## Results for films that contain aluminium: work function and density of states near the Fermi level

The table lists the work function and density of states near the Fermi level of 14 films that contain aluminium, calculated with PBEsol in VASP 6.6.1.

```
crystal           crystal structure                     film  work function (eV)  DOS within 0.2 eV of the Fermi level (states/eV per atom)
AlCo2(11-20)                  P-3m1                    7.9 Å               4.926                                                       1.12
Ti2Al3Co(110)                  P4mm                    6.1 Å               4.187                                                       1.07
ScAl(110)                 CsCl type                    7.1 Å               3.999                                                       1.04
Nb2Al(11-20)               P6_3/mmc                    7.0 Å               4.578                                                       0.94
AlFe3Co2(110)                P4/mmm                    3.9 Å               4.779                                                       0.84
AlMoSi(0001)                 P3_212                    8.8 Å               4.138                                                       0.66
Al5Ni2IrRu2(110)               P4mm                    8.4 Å               4.873                                                       0.62
Al3NiRu(100)                   I4mm                    7.6 Å               4.161                                                       0.51
AlNi(110)                         –  14 Å, Al at the surface               4.841                                                       0.50
Al3CoNiCu(010)                 Amm2                    8.2 Å               4.745                                                       0.49
ZnAl2GaPd2(110)                   –   8 Å, Ga at the surface               4.497                                                       0.44
Al5Cu3Ru2(100)                 C2/m                   18.2 Å               4.610                                                       0.43
GaAlP2(001)                    Pmmn                   14.4 Å               4.927                                                       0.38
Al5Mo(10-10)                 P6_322                   12.7 Å               4.123                                                       0.34
```

- Of all entries, AlCo2(11-20) has the highest density of states near the Fermi level, at 1.12 states/eV per atom, and Al5Mo(10-10) the lowest, at 0.34 states/eV per atom.
- In this table, the density of states near the Fermi level does not follow the work function in any clear way.
- The work function of Nb2Al(11-20) is 4.578 eV and that of Al5Cu3Ru2(100) is 4.610 eV, so the two are close in this respect. Their density of states near the Fermi level, however, is 0.94 states/eV per atom and 0.43 states/eV per atom respectively.